Crystals that contain manganese: net spin moment per atom and degree of spin polarisation near the Fermi level

I ran LDA calculations in CP2K on 18 crystals that contain manganese, and the table below collects their net spin moment per atom and degree of spin polarisation near the Fermi level.

| crystal | net moment per atom (μB) | degree of spin polarisation (%) |
|---|---|---|
| MnCrB8 (C2/m) | 0.05 | 33 |
| MnFe2Si (Heusler) | 0.75 | 98 |
| Mn2TeSe (P4mm) | 0.76 | 52 |
| MnCoSi (P6_3/mmc) | 0.85 | 21 |
| MnB (Pnma) | 0.91 | 30 |
| MnNi2P (Heusler) | 0.97 | 5 |
| MnFeTe2 (P-4m2) | 0.99 | 40 |
| Mn2AsP (P-6m2) | 1.12 | 16 |
| MnAl (P4/mmm) | 1.15 | 39 |
| MnZnTe2 (P-3m1) | 1.16 | 2 |
| MnNi3 (Cu3Au type) | 1.17 | 10 |
| MnGa (P4/mmm) | 1.22 | 26 |
| Mn3Ge (Cu3Au type) | 1.27 | 59 |
| MnNiSb (half-Heusler) | 1.33 | 97 |
| Mn2BiAs (P-6m2) | 1.52 | 4 |
| MnAs (zinc blende) | 1.79 | 12 |
| MnCo (CsCl type) | 2.01 | 80 |
| MnTe (rock salt) | 2.20 | 29 |

The net spin moment per atom does not follow the degree of spin polarisation near the Fermi level in any clear way here.